### Values of maximum zone-centre phonon frequency without LO shift and mean nearest-neighbour distance for crystals that contain gallium

Calculations with LDA in VASP 6.6.1 yield the maximum zone-centre phonon frequency without LO shift and mean nearest-neighbour distance of the 13 crystals that contain gallium in the table.

```
crystal       structure  max. phonon at Γ, no LO shift (cm⁻¹)  mean nearest-neighbour distance (Å)
Sc2AlGaO6            Cm                                 832.5                               1.8974
GaCuO2             R-3m                                 733.2                               1.8615
GaAlN2             P3m1                                 716.5                               1.8963
Ga3InN4           P-43m                                 668.1                               1.9673
GaIn2N3           P-3m1                                 574.2                               2.2160
AlGa2P3            P3m1                                 445.7                               2.3405
Al3Ga2As5           R3m                                 382.4                               2.4362
Ga4SbP3            Amm2                                 363.7                               2.3712
AlGaSbAs           P3m1                                 329.0                               2.4896
GaN           rock salt                                 260.6                               2.0935
GaInBiAs           P3m1                                 239.7                               2.5545
GaSb        zinc blende                                 227.7                               2.6224
Ga2Pt      antifluorite                                 173.6                               2.5459
```

On the whole, the mean nearest-neighbour distance falls as the maximum zone-centre phonon frequency without LO shift rises, though not in every case. The tendency does not hold for Al3Ga2As5 and GaN: the maximum zone-centre phonon frequency without LO shift of Al3Ga2As5 is higher (382.4 cm⁻¹ against 260.6 cm⁻¹), but its mean nearest-neighbour distance, 2.4362 Å, is larger than that of GaN, 2.0935 Å. The mean nearest-neighbour distance ranges from 1.8615 Å for GaCuO2 to 2.6224 Å for GaSb.